The table lists formation energy and band gap for 15 crystals of space group R3m that contain tellurium. All values were calculated with PBE in Quantum ESPRESSO.

```
crystal      formation energy (eV/atom)  band gap (eV)
Hg5TeSe2S2                       -0.138            0.0
Sn4PbTe4S                        -0.332            0.2
HgCdTe2                          -0.314            0.0
SnPb6Te6Se                       -0.415            0.6
Hg4TeSeS2                        -0.126            0.0
ZnPb3Te3Se                       -0.324            0.6
AgInTe2                          -0.234            0.0
MnCdTe2                          -0.270            0.4
Cd3Hg2Te5                        -0.341            0.0
Zn5TeSe2S2                       -0.656            0.2
InAuTe2                          -0.199            0.0
MgZn3CdTe5                       -0.538            0.8
ZnBe3Te2S2                       -0.580            1.7
CaMgTeSe                         -1.400            1.9
Mg2Hg3Te4Se                      -0.452            0.0
```

The highest formation energy belongs to Hg4TeSeS2. The lowest belongs to CaMgTeSe. Crystals with a larger band gap mostly have a lower formation energy.

One exception involves MnCdTe2 and Mg2Hg3Te4Se. Of the two, MnCdTe2 has the larger band gap, 0.4 eV to 0.0 eV. Its formation energy, at -0.270 eV/atom, is higher than the -0.452 eV/atom of Mg2Hg3Te4Se. The mean formation energy is -0.797 eV/atom among the 3 crystals that contain magnesium. It is -0.327 eV/atom among the others.

Calculations with PBE usually underestimate band gaps compared with measurement.